# Calculated minimum direct gaps of crystals of space group P3m1

We calculated the minimum direct gaps for 9 crystals of space group P3m1 with LDA in CP2K, and the results are listed below. Before these calculations, the crystal structures had been relaxed with a different method, r2SCAN. The mean atomic mass in the table is not a result of the calculations. It follows directly from the chemical formula.

```json
[
  {"crystal": "Al5InN6", "mean atomic mass (u)": 28, "minimum direct gap (eV)": 1.542},
  {"crystal": "Al5InSb6", "mean atomic mass (u)": 82, "minimum direct gap (eV)": 0.555},
  {"crystal": "Al5InAs6", "mean atomic mass (u)": 58, "minimum direct gap (eV)": 0.951},
  {"crystal": "Si11Ge", "mean atomic mass (u)": 32, "minimum direct gap (eV)": 0.883},
  {"crystal": "Al6As3P2N", "mean atomic mass (u)": 39, "minimum direct gap (eV)": 0.190},
  {"crystal": "Cd2SeS", "mean atomic mass (u)": 84, "minimum direct gap (eV)": 0.439},
  {"crystal": "Zn2CdSe3", "mean atomic mass (u)": 80, "minimum direct gap (eV)": 0.531},
  {"crystal": "Al5InP6", "mean atomic mass (u)": 36, "minimum direct gap (eV)": 1.554},
  {"crystal": "Mg7CdO8", "mean atomic mass (u)": 26, "minimum direct gap (eV)": 1.122}
]
```

The minimum direct gap runs from 0.190 eV for Al6As3P2N up to 1.554 eV for Al5InP6. As a general tendency, the mean atomic mass is lower where the minimum direct gap is larger. Here is one case that does not fit: the minimum direct gap is 0.555 eV for Al5InSb6 and 0.190 eV for Al6As3P2N, while the mean atomic mass is 82 u for Al5InSb6 and 39 u for Al6As3P2N, so Al5InSb6 has the higher mean atomic mass of the two. The crystals that contain indium, 4 in all, have a mean minimum direct gap of 1.151 eV, while the other crystals have a mean of 0.633 eV. Look at the series Al5InN6 1.542 eV, Al5InP6 1.554 eV, Al5InAs6 0.951 eV, Al5InSb6 0.555 eV. Only one element is swapped, each time for the next one down its group, yet the minimum direct gap does not move in one direction throughout.